For 13 crystals that contain tellurium, the table gives the density, density of states near the Fermi level and mean nearest-neighbour distance as we calculate them with LDA, using SIESTA 5.4.2. The formula alone gives the mean atomic mass, so this column is not a calculated result.

| crystal | structure | density (g/cm³) | DOS within 0.2 eV of the Fermi level (states/eV per atom) | mean atomic mass (u) | mean nearest-neighbour distance (Å) |
|---|---|---|---|---|---|
| VPt2Te2Se4 | C2/m | 8.64 | 0.58 | 112 | 2.54 |
| PdTeSe | P3m1 | 8.08 | 0.45 | 104 | 2.60 |
| Ga2TeSe2 | R3m | 6.30 | 0.31 | 85 | 2.62 |
| VCrTe4 | P2/m | 7.06 | 0.76 | 102 | 2.66 |
| Ba2CdTeS6 | I4/m | 4.63 | 0.21 | 71 | 2.66 |
| Al2Te2Se | R-3m | 5.30 | 0.27 | 78 | 2.68 |
| HfPtTe4 | P2/m | 9.17 | 0.42 | 147 | 2.75 |
| GaTe | zinc blende | 4.79 | 0.88 | 99 | 2.81 |
| Ga3SbTe6 | R3m | 6.75 | 0.40 | 110 | 2.84 |
| CuPbTe2 | P4/mmm | 8.19 | 0.63 | 131 | 2.95 |
| In3SbTe6 | R3m | 6.86 | 0.28 | 123 | 2.95 |
| Sn2Te3Se | P3m1 | 6.70 | 0.55 | 117 | 2.98 |
| AuPb2SbTe5 | P3m1 | 8.51 | 0.68 | 152 | 3.03 |

Of all entries, HfPtTe4 shows the highest density (9.17 g/cm³) and Ba2CdTeS6 the lowest density (4.63 g/cm³). Crystals with a higher mean atomic mass mostly have a higher density as well. The tendency does not hold for Sn2Te3Se and PdTeSe. Although Sn2Te3Se has the higher mean atomic mass of the two, 117 u against 104 u, its density of 6.70 g/cm³ is lower than the 8.08 g/cm³ of PdTeSe. For Sn2Te3Se the mean atomic mass is higher than for PdTeSe, yet the density is lower. This follows from the volume per atom, 28.88 Å³ against 21.45 Å³. The comparison of Ga3SbTe6 with VCrTe4 gives a further exception. Although Ga3SbTe6 has the higher mean atomic mass, with 110 u against 102 u, its density (6.75 g/cm³) is lower than the value for VCrTe4 (7.06 g/cm³). The larger volume per atom of Ga3SbTe6, 26.96 Å³ compared with 24.05 Å³, explains why it is less dense than VCrTe4 even though its atoms are heavier. Among the crystals that contain gallium, 3 in all, the mean density is 5.95 g/cm³. For the rest it is 7.31 g/cm³. These calculations leave open whether every crystal here can be made. Some of them exist only on paper.